Calculations with LDA in VASP give the densities of states near the Fermi level of the 18 crystals that contain lead listed below. The crystal structures had been relaxed with r2SCAN before these calculations. The column of mean atomic masses is derived from the formulas rather than computed.

| crystal | mean atomic mass (u) | DOS within 0.2 eV of the Fermi level (states/eV per atom) |
|---|---|---|
| Lu2Pd2Pb (P4/mbm) | 154 | 0.544 |
| InSiPb (P6_3/mmc) | 117 | 0.459 |
| ZrRuPb2O6 (Fm-3m) | 70 | 0.434 |
| HfNbPb2O6 (Fm-3m) | 78 | 0.419 |
| LaAlPb (I4_1md) | 124 | 0.415 |
| BaSrPb2O6 (P4/mmm) | 74 | 0.375 |
| HfNbPb2O6 (P4/mmm) | 78 | 0.373 |
| SrZrVPbO6 (F-43m) | 53 | 0.371 |
| ZrNbPb2O6 (P4/mmm) | 69 | 0.364 |
| TaSnPb2O6 (P4/mmm) | 81 | 0.356 |
| ZnCu2PbSe4 (I-4) | 89 | 0.296 |
| Zn2PbN2 (P2/m) | 73 | 0.216 |
| NbPb2BiO6 (P4/mmm) | 81 | 0.214 |
| Ge2PbC3 (P3m1) | 65 | 0.166 |
| Hg2PbS3 (P-3m1) | 117 | 0.150 |
| Be2PbS3 (P-3m1) | 54 | 0.103 |
| MgCdPb2Sb4 (I-4) | 130 | 0.095 |
| Pb2SO (Pmma) | 116 | 0.060 |

Of all entries, Lu2Pd2Pb shows the highest density of states near the Fermi level and Pb2SO the lowest density of states near the Fermi level. Sorting by density of states near the Fermi level leaves the mean atomic mass without a recognisable pattern. A mean density of states near the Fermi level of 0.104 states/eV per atom holds for the 3 crystals that contain sulfur, against 0.340 states/eV per atom for the rest. The density of states near the Fermi level hardly separates HfNbPb2O6 (Fm-3m) from LaAlPb (0.419 states/eV per atom against 0.415 states/eV per atom). Their mean atomic masses, 78 u and 124 u, differ clearly.